Minimum optical phonon frequency, maximum zone-centre phonon frequency without LO shift, volume per atom and formation energy for crystals of space group Cmmm

The table below covers 10 crystals of space group Cmmm. For each one it gives the minimum optical phonon frequency, maximum zone-centre phonon frequency without LO shift, volume per atom and formation energy as I computed them with SevenNet-l3i5 in SevenNet.

| crystal | min. optical phonon at Γ (cm⁻¹) | max. phonon at Γ, no LO shift (cm⁻¹) | volume per atom (Å³) | formation energy (eV/atom) |
|---|---|---|---|---|
| RbBaFe4As4 | 73 | 273.87 | 20.3 | -0.449 |
| Cu5AgPt2 | 68 | 221.45 | 13.7 | -0.114 |
| CaMgF4 | 63 | 468.18 | 13.8 | -3.724 |
| ZrTiN | 54 | 492.96 | 14.4 | -1.293 |
| NiPd3Si8 | 39 | 325.92 | 15.5 | -0.266 |
| AgIr | -31 | 169.54 | 16.3 | 0.396 |
| AgSn3 | -38 | 95.53 | 25.8 | 0.087 |
| TaCrS4 | -65 | 397.84 | 18.6 | -0.711 |
| ZnCuF4 | -105 | 461.61 | 11.9 | -1.930 |
| Zr2HfPb3O9 | -124 | 756.51 | 14.8 | -2.438 |

The maximum zone-centre phonon frequency without LO shift and the formation energy run against each other fairly well: a higher maximum zone-centre phonon frequency without LO shift mostly means a lower formation energy, with some exceptions. One case that doesn't fit is ZrTiN compared with CaMgF4. The maximum zone-centre phonon frequency without LO shift of ZrTiN is 492.96 cm⁻¹ and that of CaMgF4 is 468.18 cm⁻¹, but the formation energy of ZrTiN (-1.293 eV/atom) is higher than the -3.724 eV/atom of CaMgF4. The negative values in the phonon table are imaginary frequencies, written with a minus sign by convention. They tell me the structure is unstable in this form.